Outward shift of the neighbours, maximum shift of a host atom, defect formation energy and maximum gap near the Fermi level for a set of point defects in crystals that contain arsenic

Below are calculated outward shift of the neighbours, maximum shift of a host atom, defect formation energy and maximum gap near the Fermi level for 9 point defects in crystals that contain arsenic. The calculations used PBEsol and ran in GPAW.

| crystal | crystal structure | defect | mean outward shift of neighbours (Å) | max. shift of a host atom (Å) | defect formation energy (eV) | max. gap near the Fermi level (eV) |
|---|---|---|---|---|---|---|
| AlGaInAs3 | Imm2 | Al vacancy, cell of 29 atoms | −0.30 | 0.36 | 3.7 | 0.33 |
| GaAlAs2 | R3m | Ga vacancy, cell of 27 atoms | −0.28 | 0.29 | 3.6 | 0.82 |
| Al2GaAs3 | Cm | As vacancy (site 1 of 6), cell of 35 atoms | −0.28 | 0.49 | 3.7 | 0.46 |
| BAs | – | As-on-B antisite, sheet, cell of 32 atoms | 0.02 | 0.61 | −0.6 | 1.11 |
| B12AsP | R3m | As-on-P antisite, cell of 56 atoms | 0.05 | 0.05 | 0.9 | 2.51 |
| AlGa4As5 | Cm | As-on-Ga antisite (site 4 of 4), cell of 30 atoms | 0.12 | 0.16 | 2.0 | 0.42 |
| GaBSbAs | R3m | As vacancy, cell of 27 atoms | 0.15 | 0.54 | 2.4 | 0.43 |
| Al2AsP | R3m | Al-on-P antisite, +4.5% biaxial strain in the (0001) plane, cell of 28 atoms | 0.16 | 0.24 | 3.4 | 0.55 |
| B2AsP | P-4m2 | As-on-B antisite, cell of 32 atoms | 0.33 | 0.37 | 3.9 | 0.22 |

Does the outward shift of the neighbours follow the maximum gap near the Fermi level here? Not in any clear way. The As-on-B antisite in B2AsP has the largest outward shift of the neighbours in the table, at 0.33 Å. The Al vacancy in AlGaInAs3 has the smallest, at −0.30 Å. Split the table in two. The 3 crystals that contain phosphorus average 0.18 Å in outward shift of the neighbours, the rest −0.10 Å.